## A survey of nitrogen vacancies by calculated outward shift of the neighbours and maximum shift of a host atom

Calculations with PBE in the unnamed code supply the outward shift of the neighbours and maximum shift of a host atom of the 21 nitrogen vacancies gathered in the following table.

| crystal | crystal structure | defect | mean outward shift of neighbours (Å) | max. shift of a host atom (Å) |
|---|---|---|---|---|
| Zr2Hf3N5 | R-3m | N vacancy (site 2 of 3), cell of 29 atoms | 0.1 | 0.06 |
| Zr6CN3 | R3 | N vacancy (site 1 of 3), cell of 29 atoms | 0.1 | 0.07 |
| Fe8CN | Fm-3m | N vacancy, cell of 39 atoms | -0.1 | 0.07 |
| Ge3N4 | P31c | N vacancy (site 2 of 4), cell of 27 atoms | -0.1 | 0.09 |
| ScInN2 | R-3m | N vacancy (next to 3 In and 3 Sc), cell of 31 atoms | 0.0 | 0.09 |
| Sc3InN4 | C2/m | N vacancy (next to 6 Sc), cell of 31 atoms | 0.1 | 0.10 |
| Lu2YN3 | Immm | N vacancy (site 1 of 2), cell of 29 atoms | 0.1 | 0.10 |
| ZrTi7N4 | Amm2 | N vacancy (site 2 of 3), cell of 23 atoms | 0.0 | 0.10 |
| ScGaN2 | P-4m2 | N vacancy, cell of 31 atoms | -0.1 | 0.13 |
| ScIn2N3 | Cmc2_1 | N vacancy (site 1 of 3), cell of 23 atoms | 0.0 | 0.13 |
| SiGe5N8 | Pm | N vacancy (site 3 of 8), cell of 27 atoms | -0.1 | 0.14 |
| Y2Sc3InN6 | Pm | N vacancy (site 6 of 6), cell of 35 atoms | 0.0 | 0.18 |
| YGa9In2N12 | P1 | N vacancy (site 12 of 12), cell of 23 atoms | -0.1 | 0.22 |
| GaIn5N6 | Pmm2 | N vacancy (site 3 of 4), cell of 23 atoms | 0.0 | 0.22 |
| Sc5In2N7 | C2/m | N vacancy (next to 1 In and 5 Sc), cell of 41 atoms | 0.1 | 0.24 |
| MnFe7N2 | P4/mmm | N vacancy, cell of 39 atoms | -0.1 | 0.24 |
| AlIn2N3 | P3m1 | N vacancy (site 2 of 6), cell of 47 atoms | 0.1 | 0.29 |
| GaInN2 | R3m | N vacancy (next to 3 Ga and 1 In), cell of 27 atoms | 0.1 | 0.32 |
| Ge2SiN4 | Pm | N vacancy (site 8 of 8), cell of 41 atoms | -0.1 | 0.33 |
| AlGaB4N6 | Cm | N vacancy (site 4 of 6), cell of 35 atoms | 0.2 | 0.62 |
| In4As2PN | Cm | N vacancy, cell of 31 atoms | 0.1 | 0.64 |

Judging from this table, the outward shift of the neighbours says little about the maximum shift of a host atom.